Each row gives the density of states near the Fermi level and surface energy of one of 9 films with (110) faces that contain nitrogen, as calculated with PBE in Quantum ESPRESSO 7.5.

| crystal | crystal structure | film | DOS within 0.2 eV of the Fermi level (states/eV per atom) | surface energy (J/m²) |
|---|---|---|---|---|
| ZrInCN(110) | P4/mmm | 7.0 Å | 0.292 | 0.90 |
| HfTiCN(110) | P4/mmm | 4.4 Å | 0.350 | 1.60 |
| Hf2TiN3(110) | I4/mmm | 6.7 Å | 0.393 | 1.39 |
| Zr2HfTi2N5(110) | I4/mmm | 6.7 Å | 0.397 | 1.27 |
| TiNbCN(110) | P4/mmm | 6.6 Å | 0.409 | 1.32 |
| ZrNbCN(110) | P4/mmm | 4.6 Å | 0.432 | 1.28 |
| HfTiN2(110) | P4/mmm | 6.6 Å | 0.435 | 1.30 |
| ZrTi3VN5(110) | I4mm | 6.5 Å | 0.445 | 1.10 |
| Zr2HfN3(110) | I4/mmm | 4.6 Å | 0.473 | 1.43 |

In this table, surface energy and density of states near the Fermi level show no clear relation. Surface energy ranges from 0.90 J/m² for ZrInCN(110) to 1.60 J/m² for HfTiCN(110). The mean surface energy is 1.40 J/m² among the 5 crystals that contain hafnium and 1.15 J/m² among the rest.